## A table of computed electron affinity and ionisation energy for films that contain tellurium

Using RPBE in SIESTA 5.4.2, we computed the electron affinity and ionisation energy of 10 films that contain tellurium. The table summarizes these results. All structures had been relaxed with PBE before these calculations.

\begin{tabular}{lrrrr}
\hline
crystal & crystal structure & film & electron affinity (eV) & ionisation energy (eV) \\
\hline
RuTeSe(100) & Pmn2\_1 & 9.9 Å & 4.54 & 4.58 \\
TlBiTe2(10-10) & R-3m & 5.3 Å & 4.42 & 4.50 \\
CdPbTe2(11-20) & R-3m & 6.7 Å & 4.27 & 4.37 \\
Mg3Cd3Te2SeS3(10-10) & P31m & 19.5 Å & 3.94 & 5.70 \\
Ag2Te(001) & P2\_1/c & 3.9 Å & 3.65 & 3.79 \\
Mg2ZnHgTe4(11-20) & R3m & 9.1 Å & 3.48 & 5.37 \\
MgZn4Te5(11-20) & R3m & 6.6 Å & 3.24 & 5.25 \\
Mg2Cd2TeSe3(11-20) & P3m1 & 4.4 Å & 3.11 & 5.94 \\
Mg2Zn2HgTe5(11-20) & R3m & 4.5 Å & 2.99 & 5.50 \\
La2ZnP2Te(11-20) & P-6m2 & 6.9 Å & 2.96 & 3.74 \\
\hline
\end{tabular}

RuTeSe(100) has the largest electron affinity in the table, at 4.54 eV. La2ZnP2Te(11-20) has the smallest, at 2.96 eV. We find no clear trend between the electron affinity and the ionisation energy.